For each of 11 films with (010) faces, the table gives the surface energy, density of states near the Fermi level and work function as calculated with PBEsol in Quantum ESPRESSO 7.5.

| crystal | crystal structure | film | surface energy (J/m²) | DOS within 0.2 eV of the Fermi level (states/eV per atom) | work function (eV) |
|---|---|---|---|---|---|
| ZrPtSi2(010) | Pmc2_1 | 20.8 Å | 2.53 | 0.6 | 3.09 |
| TiNbO4(010) | Cmmm | 13.5 Å | 0.58 | 0.6 | 4.36 |
| Zr4CrN5(010) | Immm | 9.0 Å | 1.42 | 0.3 | 2.63 |
| Ni2Ge(010) | Pnma | 3.8 Å | 1.85 | 1.1 | 4.80 |
| MnW(010) | Cmmm | 6.4 Å | 3.21 | 1.1 | 4.87 |
| PdSe2(010) | Pa-3 | 6.3 Å | 0.33 | 0.3 | 5.04 |
| Ta2Nb2CN3(010) | C2/m | 4.5 Å | 3.06 | 0.7 | 4.13 |
| Al2Cu(010) | Cmmm | 5.8 Å | 1.28 | 0.4 | 4.48 |
| HfTiN2(010) | C2/m | 13.9 Å | 2.93 | 0.4 | 3.16 |
| NiPt5Si3(010) | Amm2 | 11.3 Å | 1.73 | 0.3 | 5.21 |
| TaW(010) | Cmmm | 11.4 Å | 3.00 | 0.8 | 4.87 |

In this set, MnW(010) has the highest surface energy and PdSe2(010) the lowest surface energy, with values of 3.21 J/m² and 0.33 J/m². The density of states near the Fermi level and the surface energy tend to move together in this set: crystals with a higher density of states near the Fermi level usually have a higher surface energy. An exception to this is TiNbO4(010). Its density of states near the Fermi level (0.6 states/eV per atom) is higher than that of NiPt5Si3(010) (0.3 states/eV per atom), yet its surface energy (0.58 J/m²) is lower than the 1.73 J/m² of NiPt5Si3(010).